The table below lists the minimum direct gaps of 8 crystals that contain tellurium, calculated with LDA in GPAW. The structures used here are those obtained from a relaxation with r2SCAN+D3(BJ). The column for mean atomic mass requires no calculation of the kind described above. It is determined by the formula.

```json
[
  {"crystal": "HgTe", "structure": "P3_221", "minimum direct gap (eV)": 0.68, "mean atomic mass (u)": 164.09},
  {"crystal": "BiSbTe2Se", "structure": "Cm", "minimum direct gap (eV)": 0.17, "mean atomic mass (u)": 132.98},
  {"crystal": "MoTeSe", "structure": "Pnma", "minimum direct gap (eV)": 1.00, "mean atomic mass (u)": 100.84},
  {"crystal": "Te3Cl2", "structure": "P2_1/c", "minimum direct gap (eV)": 1.33, "mean atomic mass (u)": 90.74},
  {"crystal": "MgTe", "structure": "R-3m", "minimum direct gap (eV)": 1.88, "mean atomic mass (u)": 75.95},
  {"crystal": "Al8Te4Se3S", "structure": "P3m1", "minimum direct gap (eV)": 0.96, "mean atomic mass (u)": 62.20},
  {"crystal": "TeSeO6", "structure": "C2", "minimum direct gap (eV)": 2.31, "mean atomic mass (u)": 37.82},
  {"crystal": "TeH8C13", "structure": "P2/c", "minimum direct gap (eV)": 2.16, "mean atomic mass (u)": 13.26}
]
```

The largest minimum direct gap in the table belongs to TeSeO6, at 2.31 eV. The smallest belongs to BiSbTe2Se, at 0.17 eV. A higher mean atomic mass generally goes together with a smaller minimum direct gap in this table. Comparing Te3Cl2 with Al8Te4Se3S gives a counterexample. The mean atomic mass is higher for Te3Cl2 (90.74 u against 62.20 u), while the minimum direct gap is larger (1.33 eV against 0.96 eV).